For 19 crystals that contain ruthenium, the table gives the formation energy and volume per atom as calculated with r2SCAN in VASP. Unlike the other columns, the mean atomic mass follows directly from the formula.

```
crystal,mean atomic mass (u),formation energy (eV/atom),volume per atom (Å³)
TiRuO4 (P2_1/c),35.49,-2.226,10.476
HfTiRu2N2 (Pm),76.09,-0.698,12.411
CuRu (WC type),82.31,0.335,12.851
Ni4Ru5 (I4/mmm),82.24,0.145,12.323
TaRu (Imma),141.01,-0.281,15.944
Ni2Ir3RuSi3 (P3m1),97.71,-0.190,14.236
TiRuBi2O6 (R-3m),66.29,-1.639,12.832
Ru5Mo3 (Pmm2),99.15,0.026,14.324
Ti2TaRu4Mo (P4/mmm),97.11,-0.406,14.920
Ti4Co4NiRu (P4/mmm),58.70,-0.302,12.645
Sr3Ru2O7 (I4/mmm),48.08,-2.265,13.184
Co2NiRuSi8 (Cmmm),41.86,-0.375,13.176
TaAlCoRu (P4mm),91.98,-0.485,13.804
In3Ru2Pb (Fmmm),125.63,0.009,21.683
LaRu2BiO6 (R32),64.60,-1.747,12.302
PdRu (CsCl type),103.75,0.544,14.447
NiRuSi2 (P2_1),53.98,-0.591,12.016
NaRu2BiO6 (P4/mmm),53.01,-1.197,11.871
Ca2LaRuO6 (R-3),41.61,-2.665,14.065
```

The volume per atom ranges from 10.476 Å³ for TiRuO4 to 21.683 Å³ for In3Ru2Pb. A higher mean atomic mass mostly goes with a larger volume per atom. Ni4Ru5 runs against this tendency: its mean atomic mass is higher than that of Ca2LaRuO6 (82.24 u vs. 41.61 u), but its volume per atom is smaller (12.323 Å³ vs. 14.065 Å³).